Point defects in crystals that contain oxygen: change in volume per atom and distance to the site's neighbours

The table collects SevenNet-0 results from SevenNet for the change in volume per atom and distance to the site's neighbours of 14 point defects in crystals that contain oxygen.

```
crystal     crystal structure                      defect  change in volume (%)  mean distance to neighbours (Å)
OsO3                ReO3 type  Cl-doped, cell of 32 atoms                  −4.7                             2.27
MgZnO2                   R-3m  Li-doped, cell of 28 atoms                  −1.6                             2.19
Sc2Si2O7                 C2/m  Mn-doped, cell of 33 atoms                  −0.6                             2.13
Nb4O5                P4_2/nmc                      2.5% N                   0.0                             2.15
LaYNb2O8                   C2                      10% Zr                   0.2                             2.03
TiO2                     Pbcn                    6.25% Ga                   0.2                             2.01
CaMoO4                 I4_1/a                     12.5% N                   1.8                             1.77
Ba2I2O                   Ibam  Cl-doped, cell of 50 atoms                   2.0                             3.02
SrHfTiPbO6               Pmm2                     8.33% F                   2.1                             2.25
SiO2                    I-42d  Ga-doped, cell of 48 atoms                   2.4                             1.83
WO3                    P4/nmm                    12.5% Bi                   2.7                             2.05
Li2NbOsO6                 R-3  Bi-doped, cell of 40 atoms                   2.9                             2.28
Sc2O3                    R-3c                      25% Sn                   6.0                             2.34
MgMoO4                   P2/c                     6.25% P                  10.6                             2.23
```

Knowing the change in volume per atom of a crystal here says little about its distance to the site's neighbours. The largest change in volume per atom belongs to MgMoO4 with 6.25% P, with 10.6 %. At the other end, the change in volume per atom of Cl-doped OsO3 is smallest, with −4.7 %.